Calculated elastic constant C44, Young's modulus and Poisson's ratio for crystals of space group R3m

Here we report the elastic constant C44, Young's modulus and Poisson's ratio for 11 crystals of space group R3m, all calculated with SevenNet-l3i5+D3(BJ) using SevenNet.

| crystal | C44 (GPa) | Young's modulus (GPa) | Poisson's ratio |
|---|---|---|---|
| CdHgTeSe | 8.5 | 27.9 | 0.3871 |
| ZnCdSe2 | 12.2 | 40.0 | 0.3761 |
| ScZnTlO4 | 39.8 | 112.2 | 0.3611 |
| HfSiC2 | 20.2 | 136.0 | 0.3608 |
| ScZnInO4 | 48.2 | 133.5 | 0.3464 |
| Zn2PI | 6.1 | 39.8 | 0.3389 |
| Zr2BrN2Cl | 13.3 | 65.0 | 0.3033 |
| Al2In3As3P2 | 25.9 | 77.3 | 0.2966 |
| AlAsO3 | 37.2 | 143.7 | 0.2956 |
| Si4SnC5 | 96.5 | 289.2 | 0.2783 |
| CSO | 2.0 | 7.9 | 0.0730 |

In most cases, a crystal whose elastic constant C44 is higher also has a higher Young's modulus. ScZnTlO4 breaks the pattern relative to HfSiC2. Its elastic constant C44 is higher (39.8 GPa against 20.2 GPa), while its Young's modulus is lower (112.2 GPa against 136.0 GPa). The elastic constant C44 ranges from 2.0 GPa for CSO to 96.5 GPa for Si4SnC5.